Below are 9 point defects in crystals that contain silicon. Their change in volume per atom and distance to the site's neighbours come from calculations with PBE, run in VASP.

```
crystal,crystal structure,defect,change in volume (%),mean distance to neighbours (Å)
PdIrSi2,Pmm2,8.33% Ga,0.50,2.7461
V3Si,Pm-3n,25% As,0.58,2.6619
HfSiC2,R3m,"In-doped, +2.25% biaxial strain in the (0001) plane, cell of 28 atoms",0.68,2.3305
MoSi2,P6_222,"Nb-doped, cell of 27 atoms",0.91,2.6504
NiSi2,fluorite,6.25% Zn,1.71,2.4810
Si2GeN4,Cc,12.5% C,2.18,1.8544
Si7Ge2C3,Cm,"Bi-doped, cell of 36 atoms",2.21,2.6056
SiO2,P3_221,11.1% Al,4.25,1.7444
SiGe3O8,Cmmm,"Bi-doped, cell of 24 atoms",8.12,2.1482
```

The change in volume per atom is largest for Bi-doped SiGe3O8 (8.12 %) and smallest for PdIrSi2 with 8.33% Ga (0.50 %). Sorting the rows by change in volume per atom reveals a pattern. Crystals whose change in volume per atom is larger tend to have a distance to the site's neighbours that is smaller, though not in every case. The tendency does not hold everywhere. Take Bi-doped Si7Ge2C3 and In-doped HfSiC2. The change in volume per atom of Bi-doped Si7Ge2C3 is 2.21 % and that of In-doped HfSiC2 is 0.68 %, so Bi-doped Si7Ge2C3 has the larger change in volume per atom. Even so, the distance to the site's neighbours of Bi-doped Si7Ge2C3 is larger than that of In-doped HfSiC2, 2.6056 Å compared with 2.3305 Å. Si2GeN4 with 12.5% C and Bi-doped Si7Ge2C3 have nearly the same change in volume per atom, 2.18 % and 2.21 %. Their values of distance to the site's neighbours, however, differ clearly: 1.8544 Å against 2.6056 Å. For the change in volume per atom, a mean of 4.17 % holds for the 3 crystals that contain germanium, and a mean of 1.44 % for the others.